### Computed band gap and lattice parameter a for crystals of space group P2/m that contain oxygen

Using GPAW 26.7.0 at the r2SCAN level, I obtained the band gap and lattice parameter a of 8 crystals of space group P2/m that contain oxygen, as listed below.

| crystal | band gap (eV) | a (Å) |
|---|---|---|
| Mg6ZnCdO8 | 3.45 | 5.2532 |
| TlCu7O4 | 0.52 | 4.3158 |
| Ru3WO8 | 0.00 | 4.5707 |
| NbVO5 | 1.44 | 5.0798 |
| TiCu3O4 | 0.41 | 5.4537 |
| Co2CuPtO4 | 0.00 | 4.8852 |
| SiGe3O8 | 3.02 | 4.3566 |
| LaYCu2O4 | 2.60 | 6.0694 |

I looked for a connection between the lattice parameter a and the band gap but see none that is clear. In this table LaYCu2O4 has the largest lattice parameter a, 6.0694 Å, and TlCu7O4 the smallest, 4.3158 Å. Although TlCu7O4 and SiGe3O8 have nearly equal lattice parameters a, 4.3158 Å and 4.3566 Å, their band gaps of 0.52 eV and 3.02 eV are clearly different.